We look at 9 crystals of four elements. Their density of states near the Fermi level and mean nearest-neighbour distance were calculated with PBE. The code was CP2K 2026.2. The mean atomic mass is not a calculated result. It follows from the formula.

| crystal | DOS within 0.2 eV of the Fermi level (states/eV per atom) | mean atomic mass (u) | mean nearest-neighbour distance (Å) |
|---|---|---|---|
| TaMoSi2Ge2 (Amm2) | 0.3 | 79.72 | 2.693 |
| TiCoAuMo (P4mm) | 1.0 | 99.93 | 2.626 |
| TaNbV3Mn (R3m) | 0.5 | 80.27 | 2.606 |
| AlGa3Sb3P (P3m1) | 0.1 | 79.05 | 2.579 |
| ZrPtRuSi2 (I-4m2) | 0.4 | 88.71 | 2.490 |
| ZnCdSn2O4 (P4/mmm) | 0.2 | 59.90 | 2.435 |
| CoNi2RuGe4 (Pm) | 0.4 | 70.99 | 2.393 |
| TiTa2VB4 (P2/m) | 0.3 | 62.99 | 2.224 |
| V2PNO (P2/m) | 0.8 | 32.57 | 2.045 |

TaMoSi2Ge2 has the largest mean nearest-neighbour distance, at 2.693 Å. V2PNO has the smallest, at 2.045 Å. As a rule, a larger mean nearest-neighbour distance comes with a higher mean atomic mass. The rule is not strict. Compare TaMoSi2Ge2 with ZrPtRuSi2. TaMoSi2Ge2 has the larger mean nearest-neighbour distance: 2.693 Å against 2.490 Å. Its mean atomic mass is lower, though: 79.72 u against 88.71 u.